This table holds calculated values of change in volume per atom and density of states near the Fermi level for 14 point defects in crystals that contain copper. The calculations used PBE and were run in VASP.

| crystal | crystal structure | defect | change in volume (%) | DOS within 0.4 eV of the Fermi level (states/eV per atom) |
|---|---|---|---|---|
| CuAu2 | P-3m1 | Zn-doped, cell of 27 atoms | 0.44 | 0.284 |
| Al8Cu2PtIr | C222 | Sn-doped, cell of 36 atoms | 1.37 | 0.398 |
| BaGa4Cu3 | P4/mmm | 8.33% Co | −1.11 | 0.457 |
| Sr2CuO3 | Immm | 10% Y | −1.41 | 0.181 |
| InCoCuSb | Pmn2_1 | 25% As | −2.35 | 0.627 |
| Cu3Sn | P6_3/mmc | Al-doped, cell of 24 atoms | −2.19 | 0.279 |
| InCuPt2 | P4/mmm | 25% Sn | 0.19 | 0.266 |
| Ti3NiCu2S8 | R-3m | Cd-doped, cell of 28 atoms | 3.41 | 0.431 |
| CuAu7 | Fm-3m | 3.57% Ni | −1.21 | 0.371 |
| Co3Cu | P-6m2 | 3.7% Ni | −0.22 | 0.977 |
| Cu2Pt | P-3m1 | Ni-doped, cell of 27 atoms | −1.50 | 0.424 |
| Al4CuRu | P4/mmm | 12.5% Pt | 0.35 | 0.369 |
| Zr3Cu4Si2 | P-62m | 16.7% As | 0.40 | 0.420 |
| ZnAl4Cu | I422 | Cd-doped, cell of 24 atoms | 4.32 | 0.282 |

Across the table, the change in volume per atom and the density of states near the Fermi level vary without a clear connection. Averaged over the 3 crystals that contain aluminium, the change in volume per atom is 2.01 %. The remaining crystals average −0.50 %.